The table below lists the volume per atom, density and density of states near the Fermi level of 12 crystals of space group P6_3/mmc, calculated with LDA in Quantum ESPRESSO. Unlike the other columns, the mean atomic mass comes straight from the formula and not from the calculations.

| crystal | volume per atom (Å³) | density (g/cm³) | DOS within 0.2 eV of the Fermi level (states/eV per atom) | mean atomic mass (u) |
|---|---|---|---|---|
| TiClF | 18.248 | 3.103 | 0.75 | 34 |
| Ti2AlC | 13.281 | 4.211 | 0.33 | 34 |
| Sn | 33.806 | 5.831 | 0.05 | 119 |
| ZrSe2 | 23.537 | 5.860 | 0.28 | 83 |
| RuSe2 | 19.038 | 7.530 | 0.95 | 86 |
| TiMoN2 | 9.444 | 7.553 | 0.39 | 43 |
| SrIrAs | 22.106 | 8.883 | 0.77 | 118 |
| MoAs | 15.605 | 9.091 | 0.48 | 85 |
| MoN | 9.647 | 9.464 | 0.37 | 55 |
| Cu | 10.836 | 9.738 | 0.30 | 64 |
| LiHg3 | 19.264 | 13.118 | 0.28 | 152 |
| WMoN2 | 9.734 | 13.127 | 0.34 | 77 |

The density of states near the Fermi level ranges from 0.05 states/eV per atom for Sn to 0.95 states/eV per atom for RuSe2. If you sort the crystals by volume per atom, the density of states near the Fermi level column shows no clear pattern. RuSe2 and LiHg3 have nearly the same volume per atom (19.038 Å³ and 19.264 Å³), but their density of states near the Fermi level differs clearly: 0.95 states/eV per atom against 0.28 states/eV per atom.